Table of density of states near the Fermi level and change in volume per atom for point defects in crystals that contain aluminium

The table gives calculated values for 12 point defects in crystals that contain aluminium. It shows the density of states near the Fermi level and change in volume per atom. We used r2SCAN in VASP 6.6.1 for all of them.

```
crystal     crystal structure                      defect  DOS within 0.4 eV of the Fermi level (states/eV per atom)  change in volume (%)
Hf3TiAl2C2               P3m1   W-doped, cell of 32 atoms                                                       0.32                 -0.77
TiNbAl2Ru4             P4/mmm  Si-doped, cell of 32 atoms                                                       0.53                 -0.50
Al                        fcc  Zn-doped, cell of 27 atoms                                                       0.34                 -0.20
HfAl2             cubic Laves                    3.12% Au                                                       0.33                  0.02
Al4Ni3Pt                   R3                      25% Ga                                                       0.25                  0.36
TiAl                   P4/mmm  In-doped, cell of 32 atoms                                                       0.80                  1.10
MgAl2Cu                  Cmcm                    12.5% Au                                                       0.25                  1.29
AlIr                CsCl type                    3.12% Pb                                                       0.39                  1.41
V2AlC                P6_3/mmc  Pb-doped, cell of 32 atoms                                                       0.57                  2.24
Hf2Al3Cu                 R-3m  Pb-doped, cell of 24 atoms                                                       0.58                  2.41
LuAl2             cubic Laves  Sr-doped, cell of 24 atoms                                                       0.45                  2.44
YAl2Ge2                 P-3m1  Bi-doped, cell of 30 atoms                                                       0.31                  3.06
```

Looking at the density of states near the Fermi level and the change in volume per atom together, we find no clear relation between them. 3 crystals in the table contain titanium. Their mean density of states near the Fermi level is 0.55 states/eV per atom. The other crystals have a mean density of states near the Fermi level of 0.39 states/eV per atom.